## Table of density of states near the Fermi level and work function for films with (100) faces

The table lists density of states near the Fermi level and work function for 11 films with (100) faces, calculated at the PBEsol level with CP2K. The geometries were relaxed with PBE prior to these calculations.

| crystal | crystal structure | film | DOS within 0.2 eV of the Fermi level (states/eV per atom) | work function (eV) |
|---|---|---|---|---|
| YPd2Sb2(100) | P4/nmm | 6.7 Å | 0.4 | 3.97 |
| BaNiS2(100) | P4/nmm | 4.4 Å | 0.7 | 3.80 |
| TaMnSi4(100) | C2/m | 7.8 Å | 0.6 | 4.74 |
| LiTiO2(100) | I4_1/amd | 8.1 Å | 0.3 | 2.39 |
| Mo2SiGe(100) | P2_1 | 9.9 Å | 0.8 | 4.38 |
| Nb2TeC(100) | Imm2 | 9.6 Å | 0.5 | 4.27 |
| CoNi2Si6(100) | I4/mmm | 5.7 Å | 0.5 | 5.08 |
| In2BiSb(100) | – | 10 Å, Sb at the surface | 0.3 | 4.16 |
| TiW2(100) | Fmmm | 7.9 Å | 1.0 | 4.04 |
| MnCrB8(100) | C2/m | 8.1 Å | 0.3 | 5.61 |
| Pt3Te2Se4(100) | C2/m | 13.4 Å | 0.4 | 5.27 |

Among these crystals, the largest work function belongs to MnCrB8(100) and the smallest work function to LiTiO2(100). In this set, work functions and densities of states near the Fermi level vary without any clear connection. YPd2Sb2(100) and TiW2(100) have nearly the same work function (3.97 eV and 4.04 eV) but clearly different densities of states near the Fermi level (0.4 states/eV per atom and 1.0 states/eV per atom).